The following table gives band gap, density and electronic permittivity for each of 15 crystals of space group P4mm, as calculated at the PBEsol level in VASP.

```
crystal	band gap (eV)	density (g/cm³)	electronic relative permittivity
CsTlICl	2.459	4.684	3.84
Mg2HfTiO6	2.672	4.804	4.02
CsNbO3	1.609	5.153	4.32
SrZrO3	3.328	5.306	4.56
Ca2TiSnO6	2.050	4.554	4.79
CaTiO3	2.159	3.880	5.54
SrCaTi2O6	1.804	4.550	6.00
ZrHfPb2O6	2.150	9.114	6.17
ZrTiGe2O6	1.490	4.852	6.18
PbZrO3	2.118	7.977	6.20
HfSnO3	1.316	8.271	6.41
ZrSnO3	1.267	6.013	6.52
Ti2SnPbO6	0.820	6.634	6.93
TiSnO3	0.882	5.512	7.08
PbTiO3	1.649	7.999	7.19
```

The band gap and the electronic permittivity tend to move in opposite directions: a larger band gap usually comes with a lower electronic permittivity. An exception is found in ZrHfPb2O6 and CsNbO3. The band gap is 2.150 eV for ZrHfPb2O6 and 1.609 eV for CsNbO3, so ZrHfPb2O6 has the larger band gap, while its electronic permittivity, 6.17, is higher than that of CsNbO3, 4.32.

Calculations of this kind do not show whether all of these crystals can be made, and some of them exist only on paper.